### Calculated ionisation energy, electron affinity, band gap and mean nearest-neighbour distance of films that contain oxygen

The table lists the ionisation energy, electron affinity, band gap and mean nearest-neighbour distance of 9 films that contain oxygen, calculated with LDA in VASP.

```json
[
  {"crystal": "LaYSc2O6(010)", "crystal structure": "Cm", "film": "3.4 Å", "ionisation energy (eV)": 5.44, "electron affinity (eV)": 2.59, "band gap (eV)": 2.8, "mean nearest-neighbour distance (Å)": 2.01},
  {"crystal": "MgO(001)", "crystal structure": "–", "film": "8 Å, O at the surface", "ionisation energy (eV)": 5.52, "electron affinity (eV)": 1.79, "band gap (eV)": 3.7, "mean nearest-neighbour distance (Å)": 2.07},
  {"crystal": "Ag2O(111)", "crystal structure": "Pn-3m", "film": "5.4 Å", "ionisation energy (eV)": 5.64, "electron affinity (eV)": 4.88, "band gap (eV)": 0.8, "mean nearest-neighbour distance (Å)": 2.02},
  {"crystal": "TiO2(110)", "crystal structure": "I4_1/amd", "film": "4.0 Å", "ionisation energy (eV)": 6.30, "electron affinity (eV)": 4.49, "band gap (eV)": 1.8, "mean nearest-neighbour distance (Å)": 1.82},
  {"crystal": "Sr2HfTiO6(100)", "crystal structure": "I4/m", "film": "8.3 Å", "ionisation energy (eV)": 6.48, "electron affinity (eV)": 3.49, "band gap (eV)": 3.0, "mean nearest-neighbour distance (Å)": 2.02},
  {"crystal": "Al2O3(0001)", "crystal structure": "–", "film": "9 Å, Al at the surface", "ionisation energy (eV)": 6.73, "electron affinity (eV)": 1.96, "band gap (eV)": 4.8, "mean nearest-neighbour distance (Å)": 1.78},
  {"crystal": "AlGa3O6(100)", "crystal structure": "–", "film": "12 Å, Al at the surface", "ionisation energy (eV)": 6.99, "electron affinity (eV)": 4.26, "band gap (eV)": 2.7, "mean nearest-neighbour distance (Å)": 1.84},
  {"crystal": "ZnCd2Sn3O9(0001)", "crystal structure": "–", "film": "15 Å, Zn at the surface", "ionisation energy (eV)": 7.28, "electron affinity (eV)": 5.69, "band gap (eV)": 1.6, "mean nearest-neighbour distance (Å)": 2.03},
  {"crystal": "HfTiO4(100)", "crystal structure": "P-42_1m", "film": "9.3 Å", "ionisation energy (eV)": 7.86, "electron affinity (eV)": 4.88, "band gap (eV)": 3.0, "mean nearest-neighbour distance (Å)": 1.88}
]
```

The largest band gap in the table belongs to Al2O3(0001) (4.8 eV), the smallest to Ag2O(111) (0.8 eV). Where the band gap is larger, the electron affinity is mostly smaller. Compare HfTiO4(100) with AlGa3O6(100): band gap 3.0 eV against 2.7 eV, electron affinity 4.88 eV against 4.26 eV. The band gap of HfTiO4(100) is larger, yet its electron affinity is larger.